This section reports calculated maximum atomic spin moment and gap between filled and empty levels for 9 point defects in crystals that contain oxygen. All values come from PBEsol+U calculations carried out in SIESTA. The crystal structures were relaxed beforehand with r2SCAN, a different method from the one used for the values here.

```json
[
  {"crystal": "MnH4Cl2O2", "crystal structure": "C2/m", "defect": "Se-doped, cell of 36 atoms", "max. spin moment of an atom (μB)": 4.662, "gap between filled and empty levels (eV)": 0.00},
  {"crystal": "MgZn2O3", "crystal structure": "Imm2", "defect": "10% Mn", "max. spin moment of an atom (μB)": 4.539, "gap between filled and empty levels (eV)": 0.97},
  {"crystal": "PbTiO3", "crystal structure": "P4mm", "defect": "Re-doped, cell of 40 atoms", "max. spin moment of an atom (μB)": 1.997, "gap between filled and empty levels (eV)": 0.33},
  {"crystal": "LiVPO5", "crystal structure": "Pnma", "defect": "Mg-doped, cell of 32 atoms", "max. spin moment of an atom (μB)": 1.381, "gap between filled and empty levels (eV)": 0.00},
  {"crystal": "ZnAlInO4", "crystal structure": "Imma", "defect": "Ni-doped, cell of 28 atoms", "max. spin moment of an atom (μB)": 0.968, "gap between filled and empty levels (eV)": 0.47},
  {"crystal": "Mg6NiO8", "crystal structure": "Fm-3m", "defect": "Li interstitial, cell of 61 atoms", "max. spin moment of an atom (μB)": 0.953, "gap between filled and empty levels (eV)": 1.03},
  {"crystal": "WO3", "crystal structure": "ReO3 type", "defect": "H interstitial, cell of 33 atoms", "max. spin moment of an atom (μB)": 0.814, "gap between filled and empty levels (eV)": 0.00},
  {"crystal": "BaCu2O2", "crystal structure": "I4_1/amd", "defect": "P-doped, cell of 30 atoms", "max. spin moment of an atom (μB)": 0.436, "gap between filled and empty levels (eV)": 0.00},
  {"crystal": "Ba2CuO2F", "crystal structure": "R-3m", "defect": "Mg-doped, cell of 42 atoms", "max. spin moment of an atom (μB)": 0.328, "gap between filled and empty levels (eV)": 0.22}
]
```

No clear relationship between the maximum atomic spin moment and the gap between filled and empty levels emerges from this table. The gaps between filled and empty levels of Ni-doped ZnAlInO4 and the Li interstitial in Mg6NiO8, at 0.47 eV and 1.03 eV, are well apart, even though their maximum atomic spin moments are nearly equal at 0.968 μB and 0.953 μB.